**Formation energy, lattice parameter b, band gap and lattice parameter a for a set of crystals of space group Imma that contain tellurium**

This entry collects calculated values of the formation energy, lattice parameter b, band gap and lattice parameter a for 6 crystals of space group Imma that contain tellurium. All calculations were carried out in the unnamed plane-wave code at the r2SCAN level.

```
crystal     formation energy (eV/atom)   b (Å)  band gap (eV)   a (Å)
BaCu2PbTe4                      −0.639  6.8456           0.00  6.8364
LiPTeO6                         −1.565  6.9631           2.56  6.3672
LiTaTeO6                        −1.996  7.2405           3.06  7.2103
LiBiTeO6                        −1.089  7.3401           0.78  7.2804
PtSnTe4                         −0.271  8.3030           0.00  8.0665
HfSnTe4                         −0.530  8.3362           0.00  7.9656
```

A tendency can be seen for the band gap to be smaller in those crystals whose formation energy is higher. A mean band gap of 2.13 eV is found for the 3 entries that contain oxygen, compared with 0.00 eV for the rest of the table.